Calculations with PBE+D3 in CP2K 2026.2 supplied the formation energy, elastic constant C11 and transverse speed of sound shown for the 11 crystals that contain aluminium in this table.

| crystal | formation energy (eV/atom) | C11 (GPa) | transverse speed of sound (km/s) |
|---|---|---|---|
| AlTlAsP (P3m1) | -0.1418 | 97.76 | 2.3 |
| AlIn3SbAs3 (P3m1) | -0.2091 | 83.39 | 2.2 |
| Al3Sb2As (I-4m2) | -0.2583 | 107.63 | 2.9 |
| Al2SbAs (P-4m2) | -0.3032 | 112.53 | 2.9 |
| AlIn2AsP2 (P3m1) | -0.3428 | 113.58 | 2.7 |
| Al3SbAsP (P3m1) | -0.3747 | 121.75 | 3.3 |
| Al4SbAs3 (P-43m) | -0.3936 | 99.20 | 3.2 |
| AlGa2As2P (I-4m2) | -0.4372 | 138.49 | 3.2 |
| Al3As2P (P3m1) | -0.5374 | 140.21 | 3.6 |
| Al2AsP (R3m) | -0.5747 | 144.67 | 3.8 |
| GaAlN2 (P4/mmm) | -0.7147 | 538.38 | 5.7 |

The highest transverse speed of sound in the set belongs to GaAlN2 (5.7 km/s), and the lowest belongs to AlIn3SbAs3 (2.2 km/s). Sorting the table by transverse speed of sound shows the formation energy changing in the opposite direction in most cases, if not in all. Compare Al3Sb2As with AlIn2AsP2. The former has the higher transverse speed of sound, 2.9 km/s against 2.7 km/s, but its formation energy is higher, -0.2583 eV/atom against -0.3428 eV/atom.